**Degrees of spin polarisation near the Fermi level of crystals of four elements**

Listed are 8 crystals of four elements with their degrees of spin polarisation near the Fermi level, as calculated with vdW-DF-cx in VASP. The underlying structures come from a prior relaxation with PBE. Mean atomic masses follow from the chemical formulas and are not results of the calculations. These results say nothing about whether each crystal can be made, and some of them exist only as calculated structures.

| crystal | structure | degree of spin polarisation (%) | mean atomic mass (u) |
|---|---|---|---|
| Ba2FeMoO6 | Fm-3m | 100.00 | 52.24 |
| Ba2CoMoO6 | Fm-3m | 99.83 | 52.55 |
| Fe5Co2Ni2Pd | P4/mmm | 74.97 | 62.09 |
| La2AlFeO6 | P4/mmm | 58.43 | 45.66 |
| VGaSiC | P3m1 | 33.71 | 40.19 |
| VGaGeC | P3m1 | 32.72 | 51.33 |
| VGaSnC | P3m1 | 10.88 | 62.85 |
| K2ReCl2F4 | P4/mmm | 5.88 | 45.70 |

There is no evident relation between the degree of spin polarisation near the Fermi level and the mean atomic mass among the crystals listed. Replacing one element by the next in its group lowers the degree of spin polarisation near the Fermi level each time: VGaSiC 33.71 %, VGaGeC 32.72 %, VGaSnC 10.88 %. The degree of spin polarisation near the Fermi level is highest for Ba2FeMoO6, at 100.00 %, and lowest for K2ReCl2F4, at 5.88 %.